## Calculated density of states near the Fermi level and surface energy of films with (100) faces

The following table holds calculated density of states near the Fermi level and surface energy for 17 films with (100) faces. We run all calculations with r2SCAN in VASP.

| crystal | crystal structure | film | DOS within 0.2 eV of the Fermi level (states/eV per atom) | surface energy (J/m²) |
|---|---|---|---|---|
| Cu2PS4(100) | I-42m | 13.3 Å | 0.851 | 0.326 |
| RuSn2(100) | I4/mcm | 6.4 Å | 0.305 | 0.939 |
| SrCu2O3(100) | Cmmm | 9.8 Å | 0.538 | 1.023 |
| GaNiPdAs(100) | Pmn2_1 | 3.5 Å | 0.424 | 1.047 |
| Ti2SiGe(100) | C2/m | 8.7 Å | 0.631 | 1.072 |
| ThGe2(100) | Cmmm | 8.0 Å | 0.863 | 1.113 |
| MoAs2(100) | C2/m | 7.9 Å | 0.615 | 1.225 |
| ThNi2P2(100) | P4/nmm | 8.1 Å | 0.444 | 1.228 |
| LaNi2P2(100) | I4/mmm | 7.9 Å | 0.691 | 1.235 |
| Si3GeC2(100) | I-4m2 | 8.1 Å | 0.182 | 1.363 |
| NiCu2Ag(100) | I-4m2 | 5.5 Å | 0.624 | 1.611 |
| NiPtSi2(100) | Pmn2_1 | 7.0 Å | 0.401 | 1.736 |
| NiCu6(100) | C2/m | 12.4 Å | 0.412 | 1.749 |
| NiCu5(100) | C2/m | 3.8 Å | 0.456 | 1.846 |
| TiMoSi2(100) | Pmn2_1 | 7.9 Å | 0.657 | 2.021 |
| NbAsP(100) | C2/m | 7.9 Å | 0.270 | 2.164 |
| GaRu3(100) | I4/mmm | 5.6 Å | 1.458 | 2.610 |

Sorting by surface energy does not bring the density of states near the Fermi level values into any clear order. Of all crystals in the table, GaRu3(100) has the highest surface energy (2.610 J/m²) and Cu2PS4(100) the lowest (0.326 J/m²).